# Minimum direct gaps across a set of crystals of space group P3m1 that contain phosphorus

VASP 6.6.1 was used with r2SCAN to calculate minimum direct gaps. The calculations cover 14 crystals of space group P3m1 that contain phosphorus. The table below gives the results. The structures used here come from a prior relaxation with PBE. Mean atomic masses are taken from the chemical formulas. They are not outputs of the calculations.

| crystal | mean atomic mass (u) | minimum direct gap (eV) |
|---|---|---|
| Al3AsP2 | 36 | 2.8 |
| Al2InP3 | 44 | 2.3 |
| Na3Li3P2 | 19 | 1.7 |
| AlInP2 | 51 | 1.7 |
| AlIn2P3 | 58 | 1.6 |
| GaB2P3 | 31 | 1.4 |
| AlGaInP3 | 51 | 1.4 |
| AlGaIn2P4 | 56 | 1.0 |
| Ga6As5P | 69 | 0.8 |
| GaIn2AsP2 | 73 | 0.6 |
| GaInAsP | 73 | 0.5 |
| Al8Sb3As2P3 | 51 | 0.5 |
| AlInSbP | 74 | 0.3 |
| GaIn2As2P | 80 | 0.2 |

The minimum direct gap is largest for Al3AsP2 (2.8 eV) and smallest for GaIn2As2P (0.2 eV). Sorting by mean atomic mass gives a rough picture of the minimum direct gap. Crystals with a higher mean atomic mass mostly have a smaller minimum direct gap. The tendency does not hold for every pair. For AlInP2, the mean atomic mass is higher than for GaB2P3 (51 u and 31 u), but the minimum direct gap is larger (1.7 eV and 1.4 eV). The mean minimum direct gap is 0.8 eV for the 7 crystals that contain gallium and 1.6 eV for all others.